For 10 crystals of four elements, the band gaps were calculated with M06 using VASP 6.6.1, and the results are collected in the table below. Each crystal structure was first relaxed with r2SCAN, and the calculations were then performed on the relaxed structures. Unlike the other columns, the mean atomic mass was not calculated. It is fixed by the formula of each crystal.

<table>
<tr><th>crystal</th><th>structure</th><th>mean atomic mass (u)</th><th>band gap (eV)</th></tr>
<tr><td>InCuSeS</td><td>P-4</td><td>72.35</td><td>1.43</td></tr>
<tr><td>CdHg2SeS2</td><td>Cmc2_1</td><td>109.45</td><td>1.55</td></tr>
<tr><td>Al2GaSbAs2</td><td>I-4m2</td><td>65.88</td><td>2.13</td></tr>
<tr><td>Cs2Mg2SbP</td><td>P4mm</td><td>77.86</td><td>2.21</td></tr>
<tr><td>Rb2Mg2SbP</td><td>P4mm</td><td>62.05</td><td>2.34</td></tr>
<tr><td>Na2Mg2SbP</td><td>P4mm</td><td>41.22</td><td>2.53</td></tr>
<tr><td>K2Mg2SbP</td><td>P4mm</td><td>46.59</td><td>2.57</td></tr>
<tr><td>Zn2CdSeS2</td><td>Cmc2_1</td><td>64.38</td><td>3.17</td></tr>
<tr><td>CuBSeS</td><td>P-4</td><td>46.35</td><td>3.46</td></tr>
<tr><td>Mg2CdSeS2</td><td>Cmc2_1</td><td>50.69</td><td>4.10</td></tr>
</table>

The mean atomic mass and the band gap broadly move in opposite directions. A crystal with a higher mean atomic mass will usually have a smaller band gap, though not always. Mg2CdSeS2 and Na2Mg2SbP go against this tendency. The mean atomic mass is higher for Mg2CdSeS2 (50.69 u) than for Na2Mg2SbP (41.22 u), whereas the band gap of Mg2CdSeS2, 4.10 eV, is larger than that of Na2Mg2SbP, 2.53 eV. The band gap ranges from 1.43 eV for InCuSeS to 4.10 eV for Mg2CdSeS2. The band gap does not change in one direction along the series Na2Mg2SbP 2.53 eV, K2Mg2SbP 2.57 eV, Rb2Mg2SbP 2.34 eV, Cs2Mg2SbP 2.21 eV, even though only one element is replaced down its group.